**Calculated band gap, ionisation energy and electron affinity of films with (010) faces**

For 8 films with (010) faces, band gap, ionisation energy and electron affinity were calculated with HSEsol in VASP and are tabulated below. Relaxation of the structures was done earlier with PBEsol.

\begin{tabular}{lrrrrr}
\hline
crystal & crystal structure & film & band gap (eV) & ionisation energy (eV) & electron affinity (eV) \\
\hline
Pb2TeS(010) & – & 8 Å, S at the surface & 0.964 & 5.2 & 4.197 \\
Ge2SeS(010) & Cm & 7.7 Å & 1.247 & 5.2 & 3.989 \\
GaIn2As3(010) & Cc & 19.0 Å & 1.104 & 5.3 & 4.203 \\
ScInCu2O4(010) & C2/m & 6.5 Å & 2.092 & 5.4 & 3.323 \\
RbHfAgTe3(010) & P2\_1/m & 4.2 Å & 2.216 & 5.8 & 3.544 \\
RuP2(010) & Pnnm & 11.7 Å & 1.061 & 6.0 & 4.896 \\
NaAgH2F4(010) & C2/m & 7.0 Å & 4.717 & 7.3 & 2.587 \\
HfTiO4(010) & P2\_1/m & 7.7 Å & 5.441 & 8.6 & 3.149 \\
\hline
\end{tabular}

Crystals whose band gap is larger tend to have a higher ionisation energy as well. One case against the tendency is Ge2SeS(010) versus RuP2(010): band gap 1.247 eV against 1.061 eV, but ionisation energy 5.2 eV against 6.0 eV, so the ionisation energy of Ge2SeS(010) is lower.